**Crystals of four elements, calculated minimum direct gaps**

The table lists the minimum direct gaps of 8 crystals of four elements, calculated with WC in Quantum ESPRESSO. The structures used here had been relaxed previously with a separate method, r2SCAN. The mean atomic mass given in the table derives from the formula alone.

```
crystal,mean atomic mass (u),minimum direct gap (eV)
Ba3HfTi2O9 (P-3m1),55.35,2.30
GaCuW2O8 (P2),52.41,0.62
La2Al3BiO9 (P-3m1),47.45,2.92
Sr2LiReO6 (Fm-3m),46.44,1.89
Cd2HgC3N6 (C2/m),45.46,1.40
Zr2HfTiO8 (I-4),44.73,3.51
KScZr2O6 (Amm2),36.25,3.72
K3SeO4F (I4/mcm),31.03,4.24
```

Of the crystals listed, K3SeO4F has the largest minimum direct gap (4.24 eV) and GaCuW2O8 the smallest (0.62 eV). Crystals with a higher mean atomic mass generally have a smaller minimum direct gap.

Contrary to this tendency, the minimum direct gap of Ba3HfTi2O9 (2.30 eV) is larger than that of Cd2HgC3N6 (1.40 eV), even though the mean atomic mass of Ba3HfTi2O9 (55.35 u) is higher than that of Cd2HgC3N6 (45.46 u). Although their mean atomic mass is almost equal, 45.46 u for Cd2HgC3N6 and 44.73 u for Zr2HfTiO8, the two differ clearly in minimum direct gap: 1.40 eV against 3.51 eV. Whether each of these crystals can be prepared is not determined by such calculations. Some are known only as theoretical structures.